The table below lists the defect formation energy and maximum shift of a host atom of 8 point defects in crystals that contain aluminium, calculated with PET-MAD-S 1.6 in UPET.

| crystal | crystal structure | defect | defect formation energy (eV) | max. shift of a host atom (Å) |
|---|---|---|---|---|
| Ti2AlCu | Pmmm | Ti-on-Al antisite, cell of 32 atoms | 1.4 | 0.06 |
| Ti2Al9W | P4/mmm | W-on-Al antisite (site 3 of 4), cell of 24 atoms | 0.4 | 0.05 |
| Sc2AlN3 | C2/m | Al-on-Sc antisite (site 1 of 2), cell of 36 atoms | 1.7 | 0.10 |
| TiTaAlC | P6_3mc | Ti vacancy, cell of 31 atoms | 4.6 | 0.07 |
| GaAlSb2 | Cm | Sb interstitial, cell of 37 atoms | 2.9 | 2.09 |
| Al6Cu | C2/m | Cu vacancy, cell of 34 atoms | 0.7 | 0.03 |
| AlCuSeS | Cm | S vacancy, −2.25% biaxial strain in the (11-20) plane, cell of 35 atoms | 2.5 | 0.73 |
| AlNiCu | I4mm | Cu vacancy, cell of 26 atoms | 1.1 | 0.09 |

In most cases, the crystals with the larger maximum shift of a host atom also showed the higher defect formation energy. The Al-on-Sc antisite in Sc2AlN3 and the Ti vacancy in TiTaAlC went against this trend. The Al-on-Sc antisite in Sc2AlN3 had the larger maximum shift of a host atom of the two (0.10 Å against 0.07 Å), yet its defect formation energy was lower: 1.7 eV against 4.6 eV. Of all entries, the Sb interstitial in GaAlSb2 had the largest maximum shift of a host atom (2.09 Å) and the Cu vacancy in Al6Cu the smallest (0.03 Å).

The defects were treated as neutral. Energies were referenced to exchange of atoms with the pure elements.